We start with 15 crystals that contain antimony. Their transverse speed of sound, Poisson's ratio and longitudinal speed of sound were calculated with PBEsol in the unnamed plane-wave code, and the table shows the results. The mean atomic mass in the table is not a calculated result. It follows directly from the chemical formula.

```
crystal               mean atomic mass (u)  transverse speed of sound (km/s)  Poisson's ratio  longitudinal speed of sound (km/s)
K2TaSbO6 (P4/mmm)                    47.69                               4.4            0.220                               7.413
AlB2SbAs2 (P3m1)                     53.37                               3.7            0.216                               6.124
Al6Sb2AsP3 (P3m1)                    47.77                               3.3            0.273                               5.963
Al2SbAs (P3m1)                       62.66                               2.9            0.270                               5.117
InBSbN (R3m)                         65.35                               2.8            0.284                               5.032
LuY3Ni4Sb4 (P-43m)                   96.96                               2.8            0.243                               4.871
ZnGeSbP (I2_12_12_1)                 72.69                               2.6            0.268                               4.659
SbP3 (Pm)                            53.67                               2.5            0.281                               4.476
In4SbP3 (R3m)                        84.25                               2.2            0.317                               4.217
Ga3In3Sb2As4 (Cm)                    91.40                               2.3            0.280                               4.085
In3SbAsP (Imm2)                      95.35                               2.2            0.298                               4.008
BaNbSb2 (I4/mmm)                    118.44                               2.1            0.281                               3.818
GaIn2Sb3 (P3m1)                     110.77                               2.0            0.284                               3.651
In2Cu2SnSb (P-4m2)                   99.53                               1.4            0.396                               3.485
Tl3SbSe3 (R3m)                      138.83                               1.1            0.328                               2.090
```

In2Cu2SnSb stands out with the highest Poisson's ratio in the table (0.396), while the lowest Poisson's ratio belongs to AlB2SbAs2 (0.216). Crystals with a higher transverse speed of sound tend to have a lower Poisson's ratio, although the trend is not strict. Not every pair follows this pattern. Compare InBSbN and Ga3In3Sb2As4: InBSbN has the higher transverse speed of sound, 2.8 km/s to 2.3 km/s, and still its Poisson's ratio, 0.284, is higher than the 0.280 of Ga3In3Sb2As4.